# Crystals that contain lanthanum: density of states near the Fermi level, maximum atomic spin moment and degree of spin polarisation near the Fermi level

For 10 crystals that contain lanthanum, density of states near the Fermi level, maximum atomic spin moment and degree of spin polarisation near the Fermi level were calculated with PBEsol in Quantum ESPRESSO 7.5 and are tabulated below. The underlying crystal structures were obtained by relaxation with PBE. The mean atomic mass requires no calculation beyond the formula.

\begin{tabular}{lrrrr}
\hline
crystal & DOS within 0.2 eV of the Fermi level (states/eV per atom) & max. spin moment of an atom (μB) & degree of spin polarisation (\%) & mean atomic mass (u) \\
\hline
La2Co3 (Cmce) & 1.0 & 1.015 & 31.36 & 91 \\
KLaRu2Se6 (P4/mmm) & 1.1 & 0.550 & 2.59 & 85 \\
LaIrPb2O6 (R-3) & 0.5 & 0.588 & 23.94 & 84 \\
LaCo5 (P6/mmm) & 1.7 & 1.581 & 80.43 & 72 \\
Ba2LaIrO6 (R-3) & 0.4 & 0.856 & 91.71 & 70 \\
LaMn2Ge2C (P4/mmm) & 0.7 & 0.540 & 11.50 & 68 \\
La2CoO4 (I4/mmm) & 0.5 & 1.596 & 59.85 & 57 \\
La2CrO4 (I4/mmm) & 0.4 & 2.115 & 12.62 & 56 \\
LaFeO3 (cubic perovskite) & 0.4 & 2.688 & 50.49 & 49 \\
KLaMoO4 (I4mm) & 0.3 & 0.650 & 26.07 & 48 \\
\hline
\end{tabular}

Extremes of density of states near the Fermi level: LaCo5 at 1.7 states/eV per atom and KLaMoO4 at 0.3 states/eV per atom. Crystals with a higher density of states near the Fermi level mostly have a higher mean atomic mass as well. An exception is LaCo5: its density of states near the Fermi level is higher than that of La2Co3 (1.7 states/eV per atom against 1.0 states/eV per atom), yet its mean atomic mass is lower (72 u against 91 u). The mean density of states near the Fermi level is 0.4 states/eV per atom for the 6 crystals that contain oxygen and 1.1 states/eV per atom for all others.